## Table of defect formation energy, density of states near the Fermi level, outward shift of the neighbours and maximum shift of a host atom for point defects in crystals that contain lanthanum

Listed here are defect formation energy, density of states near the Fermi level, outward shift of the neighbours and maximum shift of a host atom for 7 point defects in crystals that contain lanthanum. They were obtained from calculations with the unnamed plane-wave code at the r2SCAN+D3(BJ) level.

| crystal | crystal structure | defect | defect formation energy (eV) | DOS within 0.4 eV of the Fermi level (states/eV per atom) | mean outward shift of neighbours (Å) | max. shift of a host atom (Å) |
|---|---|---|---|---|---|---|
| LaCu7O12 | Im-3 | La-on-Cu antisite (4-fold site), cell of 40 atoms | -5.5 | 0.4 | 0.39 | 0.389 |
| Th3LaZn2 | Fmm2 | Zn vacancy, cell of 23 atoms | 1.3 | 1.1 | 0.11 | 0.113 |
| LaIrSi3 | I4mm | Si vacancy (5-fold site), cell of 44 atoms | 2.1 | 0.3 | 0.15 | 0.186 |
| La2C3 | I-43d | La vacancy, cell of 39 atoms | 2.3 | 0.5 | 0.21 | 0.385 |
| La2Al2I | P6_3/mmc | La vacancy, cell of 29 atoms | 3.0 | 0.5 | 0.00 | 0.076 |
| LaSb | rock salt | La vacancy, cell of 31 atoms | 3.3 | 0.3 | 0.03 | 0.034 |
| La4InTe3 | I4/mmm | Te vacancy (site 1 of 2), cell of 31 atoms | 4.8 | 0.5 | -0.03 | 0.053 |

A larger outward shift of the neighbours mostly goes with a larger maximum shift of a host atom in this set. The tendency does not hold for the La vacancy in LaSb compared with the La vacancy in La2Al2I. With a larger outward shift of the neighbours (0.03 Å, against 0.00 Å for the La vacancy in La2Al2I), the La vacancy in LaSb has a smaller maximum shift of a host atom, 0.034 Å against 0.076 Å. The La-on-Cu antisite in LaCu7O12 has the largest maximum shift of a host atom in this set (0.389 Å). The smallest value is that of the La vacancy in LaSb (0.034 Å). Only neutral defects are considered. Atoms are exchanged with the pure elements.